For 7 crystals of space group P6_3/mmc, the density, formation energy and volume per atom were computed with PET-OMAD-S in UPET, and the results appear in the table.

| crystal | density (g/cm³) | formation energy (eV/atom) | volume per atom (Å³) |
|---|---|---|---|
| Au2Ge | 14.7 | 0.0707 | 17.539 |
| MgTl3 | 10.0 | 0.0044 | 26.481 |
| Cu3Sn | 9.3 | -0.0231 | 13.826 |
| V2AsC | 6.8 | -0.6283 | 11.524 |
| BaInAs | 5.9 | -0.6255 | 30.629 |
| YN | 5.1 | -1.7685 | 16.738 |
| Sc2Ge | 4.8 | -0.6824 | 18.811 |

In this table, the volume per atom and the formation energy showed no clear relation to each other. No crystal in the table exceeded the volume per atom of BaInAs, which came to 30.629 Å³, and none fell below the 11.524 Å³ of V2AsC.